# A table of computed density, volume per atom and formation energy for crystals of space group P-3m1

Using PET-OMat-S in UPET 0.3.1, we computed the density, volume per atom and formation energy of 7 crystals of space group P-3m1. The table summarizes these results. Unlike the other columns, the mean atomic mass comes from the formula.

| crystal | density (g/cm³) | mean atomic mass (u) | volume per atom (Å³) | formation energy (eV/atom) |
|---|---|---|---|---|
| BaSr2S3 | 3.806 | 68 | 29.72 | -2.121 |
| CaV2As2 | 4.913 | 58 | 19.73 | -0.560 |
| NiCuSn2 | 8.180 | 90 | 18.25 | -0.143 |
| Ba2NaLiPd2H6 | 4.624 | 44 | 15.67 | -0.445 |
| CoPd | 10.328 | 83 | 13.29 | 0.034 |
| Al3NiRh2 | 7.284 | 58 | 13.13 | -0.899 |
| YAl2N3 | 4.883 | 31 | 10.48 | -1.208 |

The density spans from 3.806 g/cm³ for BaSr2S3 to 10.328 g/cm³ for CoPd. In most cases, the crystals with a higher formation energy also have a higher density. An exception appears for Ba2NaLiPd2H6 and Al3NiRh2. Their formation energies are -0.445 eV/atom and -0.899 eV/atom, so the formation energy of Ba2NaLiPd2H6 is higher. Their densities are 4.624 g/cm³ and 7.284 g/cm³, so the density of Ba2NaLiPd2H6 is lower.